**Shear modulus and mean nearest-neighbour distance of crystals of space group R-3m that contain bismuth**

The table lists the shear modulus and mean nearest-neighbour distance of 7 crystals of space group R-3m that contain bismuth, calculated with PET-OMat-S in UPET.

```
crystal,shear modulus (GPa),mean nearest-neighbour distance (Å)
K2Pb3Bi,8.29,3.52
TlBiTe2,13.77,3.25
InBiTe2,13.93,3.23
GeBi2Te2Se2,15.93,2.96
Ni3Bi3S8,21.77,2.36
Sc2BiP,23.70,2.74
Y2BiSb,28.47,3.12
```

The highest shear modulus in the table belongs to Y2BiSb, at 28.47 GPa, and the lowest to K2Pb3Bi, at 8.29 GPa. Across the table, the mean nearest-neighbour distance tends to be smaller in crystals whose shear modulus is higher. Compare Y2BiSb and Ni3Bi3S8: the shear modulus is 28.47 GPa for Y2BiSb and 21.77 GPa for Ni3Bi3S8, while the mean nearest-neighbour distance is 3.12 Å and 2.36 Å. So the crystal with the higher shear modulus here has the larger mean nearest-neighbour distance. Of the crystals, 3 contain tellurium. Their mean shear modulus is 14.54 GPa, compared with 20.56 GPa for the remainder.